## The Fermi velocity and net spin moment per atom of crystals that contain antimony

This table covers 12 crystals that contain antimony. Its columns show the Fermi velocity and net spin moment per atom. Each value is the result of a calculation with PBE, done in SIESTA. The atom positions and cell shapes come from an earlier relaxation with PBEsol.

```
crystal                mean Fermi velocity (×10⁵ m/s)  net moment per atom (μB)
MnNiSb (half-Heusler)                             8.3                      1.33
MnPdSb (half-Heusler)                             8.0                      1.35
MnPtSb (half-Heusler)                             7.8                      1.34
MnNi2Sb (Heusler)                                 4.5                      0.99
MnSb (NiAs type)                                  3.7                      1.49
FeSb (NiAs type)                                  3.1                      0.63
NbCoSb (half-Heusler)                             2.4                      0.55
FeNiSbI (P3m1)                                    2.1                      0.40
FeNiSbBr (P3m1)                                   1.9                      0.55
FeNiSbCl (P3m1)                                   1.7                      0.60
ZrCoSb (half-Heusler)                             1.3                      0.00
TiCoSb (half-Heusler)                             1.3                      0.07
```

At the top for net spin moment per atom stands MnSb, with 1.49 μB. At the bottom stands ZrCoSb, with 0.00 μB. In most cases, the crystal with the higher Fermi velocity also has the larger net spin moment per atom. MnNiSb and MnSb go against the trend. The Fermi velocity is 8.3 ×10⁵ m/s for MnNiSb and 3.7 ×10⁵ m/s for MnSb. But the net spin moment per atom is 1.33 μB for MnNiSb and 1.49 μB for MnSb, so it is smaller for MnNiSb.